The table below gives the formation energy, band gap and volume per atom of 9 crystals that contain strontium, calculated with rev-vdW-DF2 in VASP 6.6.1. Mean atomic masses are included for reference. They are fixed by the composition and do not come from the calculations.

| crystal | structure | formation energy (eV/atom) | band gap (eV) | volume per atom (Å³) | mean atomic mass (u) |
|---|---|---|---|---|---|
| Sr3Co2Cl2O5 | I4/mmm | -2.201 | 0.0 | 14.8 | 44.3 |
| Sr3Co2S5Cl2 | I4/mmm | -1.497 | 0.0 | 21.1 | 51.0 |
| SrFeCO2 | P4/mmm | -0.983 | 0.0 | 11.7 | 37.5 |
| SrLaC12 | P4/mmm | 1.455 | 0.0 | 14.4 | 26.5 |
| Sr3Co2Se5Cl2 | I4/mmm | -1.291 | 0.0 | 23.8 | 70.5 |
| SrSiN2 | P-6m2 | 0.901 | 0.0 | 21.0 | 35.9 |
| SrZrAg2Sn2 | R3m | -0.324 | 0.0 | 25.6 | 105.3 |
| SrCdTeO | Cmcm | -1.380 | 0.1 | 24.3 | 85.9 |
| Sr2Pb2SO3 | Fmm2 | -1.826 | 0.6 | 21.2 | 83.7 |

On balance, a higher mean atomic mass goes with a larger volume per atom in this set. An exception is Sr3Co2Cl2O5 compared with SrSiN2: although the mean atomic mass of Sr3Co2Cl2O5 is higher (44.3 u against 35.9 u), its volume per atom is smaller (14.8 Å³ against 21.0 Å³). The largest volume per atom in the table belongs to SrZrAg2Sn2 (25.6 Å³). The smallest volume per atom belongs to SrFeCO2 (11.7 Å³). Some of the crystals considered exist only on paper, and calculations of this type give no indication of whether all of them can be made.